We calculated the effective hole mass and mean nearest-neighbour distance for 15 crystals of four elements, using r2SCAN in the unnamed plane-wave code, and collected the results in the table that follows.

```
crystal       structure  hole mass (mₑ)  mean nearest-neighbour distance (Å)
Zr2Si3GeO12          P2           2.718                               1.6776
LaYAl2O6          P-3m1           1.792                               1.9433
NaLiH4N2           Fdd2           1.419                               1.3274
Na2La2Si3O10     I4/mmm           1.284                               1.8922
ScAl2BiO6           R32           1.268                               1.9548
La2HS2F           P-6m2           1.043                               2.6025
Mg2CdWSe6          Imm2           0.479                               2.4652
Mg2Zn2TeS3         P3m1           0.456                               2.4334
YScAlN3            C2/c           0.436                               2.1330
Mg2Zn2HgSe5       I-4m2           0.419                               2.5193
Al5AsP3N            R3m           0.365                               2.2343
MgZn2Te2Se           Cm           0.359                               2.5729
ZnCd4Te4Se          R3m           0.226                               2.7263
Al3GaAs2P2          P-1           0.208                               2.3668
ZnAg2GeTe4          I-4           0.129                               2.6675
```

If you run down the column, ZnCd4Te4Se has the largest mean nearest-neighbour distance at 2.7263 Å, and NaLiH4N2 has the smallest at 1.3274 Å. If you sort by effective hole mass, the mean nearest-neighbour distances tend to drop as you go, so a larger effective hole mass mostly goes with a smaller mean nearest-neighbour distance. An exception is La2HS2F: its effective hole mass is larger than that of Al5AsP3N (1.043 mₑ against 0.365 mₑ), yet its mean nearest-neighbour distance is larger (2.6025 Å against 2.2343 Å).